Crystals that contain arsenic: minimum direct gaps

GPAW calculations at the HSE06@PBE level gave the minimum direct gaps of the 15 crystals that contain arsenic listed here. All calculations use structures relaxed earlier with PBE. Mean atomic mass comes from the formula, not from the calculations.

| crystal | structure | mean atomic mass (u) | minimum direct gap (eV) |
|---|---|---|---|
| Al5GaAs4P2 | Cm | 47.2 | 2.4 |
| Au2AsPO8 | C2 | 52.3 | 3.5 |
| Al3AsP2 | Pmm2 | 36.3 | 2.1 |
| Al2AsP | P2_1/m | 40.0 | 1.0 |
| Al3Sb2As | I-4m2 | 66.6 | 1.5 |
| Ga2In3As2P3 | Imm2 | 72.7 | 0.8 |
| Ga4AsP3 | Amm2 | 55.8 | 1.9 |
| Al2GaSbAs2 | I-4m2 | 65.9 | 1.5 |
| Al5AsP4 | Imm2 | 33.4 | 2.2 |
| CsTlAs2F12 | P-1 | 44.7 | 6.5 |
| Al2InAs3 | Cmc2_1 | 65.6 | 1.7 |
| Al2Ga2InAs5 | Imm2 | 68.3 | 1.1 |
| In6AsP5 | Cm | 76.6 | 0.9 |
| GaInAsP | Pmc2_1 | 72.6 | 1.0 |
| Na3AsS4 | P-42_1c | 34.0 | 2.5 |

Minimum direct gap and mean atomic mass mostly move in opposite directions here. Compare Al2InAs3 and Al2AsP: the minimum direct gap is 1.7 eV against 1.0 eV, the mean atomic mass 65.6 u against 40.0 u, so Al2InAs3 combines a larger minimum direct gap with a mean atomic mass that is higher. Likewise, Au2AsPO8 has a larger minimum direct gap than Al3AsP2 (3.5 eV against 2.1 eV), while its mean atomic mass is higher: 52.3 u against 36.3 u. CsTlAs2F12 has the largest minimum direct gap in the table (6.5 eV), and Ga2In3As2P3 has the smallest (0.8 eV).